# Volume per atom, transverse speed of sound and Poisson's ratio of crystals that contain antimony

In this exercise we look at 9 crystals that contain antimony. For each one, the volume per atom, transverse speed of sound and Poisson's ratio were calculated with LDA, using VASP.

| crystal | structure | volume per atom (Å³) | transverse speed of sound (km/s) | Poisson's ratio |
|---|---|---|---|---|
| Li2TaSbO6 | R3 | 10.154 | 4.0 | 0.211 |
| IrSbS | Pmn2_1 | 18.789 | 2.9 | 0.275 |
| ScPtSb | half-Heusler | 20.568 | 2.5 | 0.303 |
| Ga4SbAs3 | P-43m | 23.487 | 2.7 | 0.250 |
| Al3SbAsP | P3m1 | 23.637 | 3.2 | 0.274 |
| Ga2In2SbP3 | Cmm2 | 24.091 | 2.7 | 0.281 |
| AlGaIn2SbAs3 | Pm | 26.139 | 2.4 | 0.285 |
| CuSbBr4 | P2/m | 26.229 | 1.4 | 0.367 |
| Sb4Te5Se | C2/m | 30.018 | 2.0 | 0.246 |

In most rows, the transverse speed of sound is lower when the volume per atom is larger. This is a tendency rather than a strict rule. An exception appears with Al3SbAsP and ScPtSb. Although Al3SbAsP has the larger volume per atom (23.637 Å³ against 20.568 Å³), its transverse speed of sound of 3.2 km/s is higher than the 2.5 km/s of ScPtSb. The transverse speed of sound ranges from 1.4 km/s for CuSbBr4 up to 4.0 km/s for Li2TaSbO6.